The table below lists the lattice parameter a and band gap of 8 crystals of space group P2_13 that contain oxygen, which I calculated with r2SCAN in the unnamed plane-wave code.

| crystal | a (Å) | band gap (eV) |
|---|---|---|
| GeSeO | 5.62 | 0.00 |
| MoSeO | 5.61 | 0.00 |
| PbSeO | 6.17 | 0.00 |
| SnSO | 5.73 | 0.56 |
| ZrTeO | 6.08 | 1.50 |
| ZrSeO | 5.85 | 2.37 |
| ZrSO | 5.72 | 2.85 |
| HfSO | 5.68 | 3.29 |

The lattice parameter a and the band gap do not appear to be related in any clear way here. The band gap falls steadily as one element is replaced by the next heavier member of its group (ZrSO 2.85 eV, ZrSeO 2.37 eV, ZrTeO 1.50 eV).